## Films with (110) faces: minimum direct gap and ionisation energy

The table lists the minimum direct gap and ionisation energy of 10 films with (110) faces, calculated with PBE in GPAW 26.7.0. The structures had been relaxed beforehand with a different method, PBEsol.

| crystal | crystal structure | film | minimum direct gap (eV) | ionisation energy (eV) |
|---|---|---|---|---|
| SiO2(110) | rutile | 14.8 Å | 3.799 | 7.76 |
| MgCdSe2(110) | I-42d | 4.2 Å | 2.651 | 6.08 |
| NaBr(110) | rock salt | 12.5 Å | 3.699 | 5.97 |
| ZnSe(110) | zinc blende | 4.0 Å | 2.443 | 5.75 |
| CsI(110) | CsCl type | 19.1 Å | 3.549 | 4.93 |
| InAs(110) | zinc blende | 8.6 Å | 0.876 | 4.89 |
| NaC(110) | I4_1/acd | 9.5 Å | 3.359 | 4.88 |
| SnSe(110) | rock salt | 4.2 Å | 1.432 | 4.76 |
| PbTe(110) | rock salt | 13.7 Å | 0.850 | 4.50 |
| PbSnS2(110) | P4/mmm | 11.7 Å | 1.060 | 4.11 |

As a tendency, the minimum direct gap is larger where the ionisation energy is higher. Compare MgCdSe2(110) and CsI(110): MgCdSe2(110) has the higher ionisation energy (6.08 eV, 4.93 eV), but the smaller minimum direct gap (2.651 eV, 3.549 eV). SiO2(110) has the largest minimum direct gap in the table, 3.799 eV. PbTe(110) has the smallest minimum direct gap, 0.850 eV.